The table lists the minimum direct gap, bulk modulus and Young's modulus of 11 crystals with the spinel structure that contain oxygen, which we calculate with PBEsol in Quantum ESPRESSO.

| crystal | minimum direct gap (eV) | bulk modulus (GPa) | Young's modulus (GPa) |
|---|---|---|---|
| CdAl2O4 | 2.75 | 186.71 | 183.4 |
| Sc2CdO4 | 2.82 | 154.33 | 151.5 |
| Sc2ZnO4 | 3.02 | 163.18 | 198.8 |
| MgRh2O4 | 1.05 | 187.84 | 136.0 |
| Rb2MoO4 | 4.62 | 39.22 | 48.7 |
| MgIr2O4 | 1.05 | 176.17 | 109.6 |
| ZnAl2O4 | 3.98 | 203.33 | 264.5 |
| Li2MoO4 | 3.97 | 71.38 | 96.9 |
| MgGa2O4 | 3.30 | 176.00 | 202.6 |
| MgAl2O4 | 5.24 | 190.08 | 251.6 |
| Ag2WO4 | 1.46 | 88.38 | 22.6 |

The Young's modulus reaches its maximum for ZnAl2O4 (264.5 GPa) and its minimum for Ag2WO4 (22.6 GPa). Where the Young's modulus is higher, the bulk modulus is usually higher too.

Sc2ZnO4 and MgRh2O4 run against this tendency: Sc2ZnO4 has the higher Young's modulus of the two (198.8 GPa against 136.0 GPa), yet its bulk modulus, 163.18 GPa, is lower than that of MgRh2O4, 187.84 GPa. Another exception involves Sc2CdO4 and MgIr2O4. Although the Young's modulus of Sc2CdO4 is higher (151.5 GPa against 109.6 GPa), the bulk modulus of Sc2CdO4 is lower than that of MgIr2O4 (154.33 GPa against 176.17 GPa). The mean Young's modulus reaches 233.2 GPa among the 3 crystals that contain aluminium and 120.8 GPa among the rest.